# Crystals of space group P2/m, minimum optical phonon frequency, maximum zone-centre phonon frequency without LO shift and formation energy

Table of minimum optical phonon frequency, maximum zone-centre phonon frequency without LO shift and formation energy, calculated with PBE in VASP, covering 16 crystals of space group P2/m. The column of mean atomic mass was worked out from the formulae, not calculated.

```
crystal    min. optical phonon at Γ (cm⁻¹)  max. phonon at Γ, no LO shift (cm⁻¹)  mean atomic mass (u)  formation energy (eV/atom)
LaScF6                                -221                                467.98                 37.23                       -3.89
AlInCu2                                 23                                288.82                 67.22                        0.10
LaLuF6                                 -54                                444.41                 53.48                       -4.08
Al2CuAg                                 98                                319.60                 56.34                       -0.05
ScGaCu2O4                               55                                664.17                 38.22                       -1.82
GaHgS2Cl                               -52                                349.30                 73.98                       -0.32
CaAl2C2                                158                                863.61                 23.61                        0.14
ScAlCu2O4                               63                                692.84                 32.88                       -2.18
LaSc2AlN4                             -165                                634.28                 38.98                       -1.25
AlGaCu2O4                               89                                702.72                 35.97                       -1.69
TaW3                                   143                                203.52                183.12                       -0.08
TaW2Mo                                 142                                234.90                161.15                       -0.08
NbW3                                   145                                241.43                161.11                       -0.06
CrFeB8                                 263                                942.63                 19.43                       -0.25
ScInCu2O4                               45                                643.21                 43.86                       -1.74
TiTaMo2                                134                                263.74                105.18                       -0.08
```

In crystals whose maximum zone-centre phonon frequency without LO shift is higher, the mean atomic mass is mostly lower. Compare ScInCu2O4 with LaScF6: ScInCu2O4 has the higher maximum zone-centre phonon frequency without LO shift (643.21 cm⁻¹ against 467.98 cm⁻¹) but the higher mean atomic mass (43.86 u against 37.23 u). Of all entries, CrFeB8 shows the highest maximum zone-centre phonon frequency without LO shift (942.63 cm⁻¹) and TaW3 the lowest (203.52 cm⁻¹). For the 3 entries that contain tungsten, the mean maximum zone-centre phonon frequency without LO shift comes to 226.62 cm⁻¹, against 559.79 cm⁻¹ for the others. Replacing one element by the next one down its group lowers the maximum zone-centre phonon frequency without LO shift each time: ScAlCu2O4 692.84 cm⁻¹, ScGaCu2O4 664.17 cm⁻¹, ScInCu2O4 643.21 cm⁻¹. Frequencies listed as negative are imaginary. Where they occur, the structure is not stable in this form. Bear in mind that some of these crystals exist only on paper. Calculations like these do not show whether they can be made.